Table of density and mean nearest-neighbour distance for crystals that contain caesium

For 15 crystals that contain caesium, the table gives density and mean nearest-neighbour distance as calculated with PET-MAD-S 1.6 in UPET 0.3.1. Unlike the other columns, the mean atomic mass comes from the formula alone.

```json
[
  {"crystal": "CsRbAu2", "structure": "P4/mmm", "mean atomic mass (u)": 153.1, "density (g/cm³)": 6.99, "mean nearest-neighbour distance (Å)": 3.6147},
  {"crystal": "Cs2AgSbCl6", "structure": "P4/mmm", "mean atomic mass (u)": 70.8, "density (g/cm³)": 3.74, "mean nearest-neighbour distance (Å)": 2.8144},
  {"crystal": "CsGeI2Br", "structure": "Pmmm", "mean atomic mass (u)": 107.8, "density (g/cm³)": 4.56, "mean nearest-neighbour distance (Å)": 3.1187},
  {"crystal": "CsBiTeSe", "structure": "Pmm2", "mean atomic mass (u)": 137.1, "density (g/cm³)": 4.50, "mean nearest-neighbour distance (Å)": 3.0413},
  {"crystal": "Cs2TiF6", "structure": "P-3m1", "mean atomic mass (u)": 47.5, "density (g/cm³)": 4.33, "mean nearest-neighbour distance (Å)": 2.1547},
  {"crystal": "Cs3KCl4", "structure": "Pm-3m", "mean atomic mass (u)": 72.5, "density (g/cm³)": 2.97, "mean nearest-neighbour distance (Å)": 3.4331},
  {"crystal": "Cs2LiAlI6", "structure": "P4/mmm", "mean atomic mass (u)": 106.1, "density (g/cm³)": 4.39, "mean nearest-neighbour distance (Å)": 3.0340},
  {"crystal": "Cs2InAgBr6", "structure": "Fm-3m", "mean atomic mass (u)": 96.8, "density (g/cm³)": 4.76, "mean nearest-neighbour distance (Å)": 2.9555},
  {"crystal": "Cs2NaCl3", "structure": "P-3m1", "mean atomic mass (u)": 65.9, "density (g/cm³)": 3.18, "mean nearest-neighbour distance (Å)": 3.1926},
  {"crystal": "CsNaPdI2Br4", "structure": "I-4m2", "mean atomic mass (u)": 92.9, "density (g/cm³)": 4.47, "mean nearest-neighbour distance (Å)": 2.8361},
  {"crystal": "CsK3Ag2BiSb", "structure": "Pm", "mean atomic mass (u)": 99.6, "density (g/cm³)": 4.45, "mean nearest-neighbour distance (Å)": 3.1982},
  {"crystal": "Cs3HBr2", "structure": "P-6m2", "mean atomic mass (u)": 93.3, "density (g/cm³)": 3.56, "mean nearest-neighbour distance (Å)": 3.4863},
  {"crystal": "Cs2PdCl6", "structure": "Fm-3m", "mean atomic mass (u)": 65.0, "density (g/cm³)": 3.53, "mean nearest-neighbour distance (Å)": 2.6290},
  {"crystal": "Cs2CdPbBr6", "structure": "P4/mmm", "mean atomic mass (u)": 106.5, "density (g/cm³)": 4.64, "mean nearest-neighbour distance (Å)": 3.0329},
  {"crystal": "CsLaZnTe3", "structure": "Cmcm", "mean atomic mass (u)": 120.0, "density (g/cm³)": 5.05, "mean nearest-neighbour distance (Å)": 2.9670}
]
```

A higher density tends to go with a higher mean atomic mass. Against this tendency, Cs2TiF6 has a higher density than Cs3KCl4 (4.33 g/cm³ against 2.97 g/cm³) and yet a lower mean atomic mass (47.5 u against 72.5 u). Density equals mean atomic mass divided by volume per atom. The atoms of Cs3KCl4 are heavier than those of Cs2TiF6, but the volume per atom is larger still (40.5 Å³ against 18.2 Å³), so Cs3KCl4 is less dense. Cs2TiF6 and Cs2LiAlI6 have nearly the same density, 4.33 g/cm³ and 4.39 g/cm³, but clearly different mean atomic masses, 47.5 u and 106.1 u.